# Computed mean nearest-neighbour distance and surface energy for films that contain oxygen

Listed below are mean nearest-neighbour distance and surface energy of 7 films that contain oxygen. Every value was calculated with MACE-MPA-0 using MACE 0.3.16.

```json
[
  {"crystal": "MgZn2CdO4(010)", "crystal structure": "Amm2", "film": "12.0 Å", "mean nearest-neighbour distance (Å)": 1.974, "surface energy (J/m²)": 2.00},
  {"crystal": "ZrHf3O8(100)", "crystal structure": "Cmmm", "film": "3.4 Å", "mean nearest-neighbour distance (Å)": 2.048, "surface energy (J/m²)": 1.60},
  {"crystal": "LaLuO3(010)", "crystal structure": "P2_1/m", "film": "3.8 Å", "mean nearest-neighbour distance (Å)": 2.156, "surface energy (J/m²)": 1.00},
  {"crystal": "Sr2PdO3(010)", "crystal structure": "Immm", "film": "7.9 Å", "mean nearest-neighbour distance (Å)": 2.207, "surface energy (J/m²)": 0.93},
  {"crystal": "GeO2(100)", "crystal structure": "rutile", "film": "11.0 Å", "mean nearest-neighbour distance (Å)": 1.878, "surface energy (J/m²)": 0.90},
  {"crystal": "Mg3ZnO4(110)", "crystal structure": "P4/mmm", "film": "4.3 Å", "mean nearest-neighbour distance (Å)": 2.117, "surface energy (J/m²)": 0.70},
  {"crystal": "NaLaNi2O4(010)", "crystal structure": "Amm2", "film": "7.3 Å", "mean nearest-neighbour distance (Å)": 2.006, "surface energy (J/m²)": 0.56}
]
```

Sr2PdO3(010) shows the largest mean nearest-neighbour distance here (2.207 Å), GeO2(100) the smallest (1.878 Å). The mean nearest-neighbour distance does not follow the surface energy in any clear way across these crystals.